The following table contains calculated band gap and formation energy for 10 crystals of space group C2. The calculations were done with PBEsol in VASP 6.6.1.

\begin{tabular}{lrr}
\hline
crystal & band gap (eV) & formation energy (eV/atom) \\
\hline
Mg2Hg2GePb3As8 & 0.00 & 0.0070 \\
TaInAs & 0.00 & -0.0234 \\
Cd2Cu2Ag2GeSnSe8 & 0.00 & -0.2984 \\
Ga3InHg2Se8 & 0.77 & -0.4684 \\
Mg2Cd2Te3Se & 1.37 & -0.6632 \\
Ti5NbC2N2 & 0.00 & -1.1723 \\
ZrHfTi2Nb2N6 & 0.00 & -1.7071 \\
LiV2BiO7 & 2.36 & -2.1867 \\
Na8Ti3SnO12 & 2.96 & -2.3092 \\
TaNb3Ga4O16 & 3.14 & -2.4632 \\
\hline
\end{tabular}

In this set, the formation energy is highest for Mg2Hg2GePb3As8 and lowest for TaNb3Ga4O16. Crystals with a higher formation energy tend to have a smaller band gap, although the trend is not without exceptions. For Ga3InHg2Se8 and ZrHfTi2Nb2N6, the trend is reversed: Ga3InHg2Se8 has the higher formation energy of the two (-0.4684 eV/atom and -1.7071 eV/atom), but the band gap of Ga3InHg2Se8 (0.77 eV) is larger than that of ZrHfTi2Nb2N6 (0.00 eV). Averaged over the 3 crystals that contain oxygen, the formation energy is -2.3197 eV/atom. For the remaining crystals, the mean is -0.6180 eV/atom.

The band gaps reported here were calculated with PBEsol, which usually underestimates them compared with measurement. I should add that these results say nothing about whether each crystal can actually be made. Some have not been made and exist only on paper.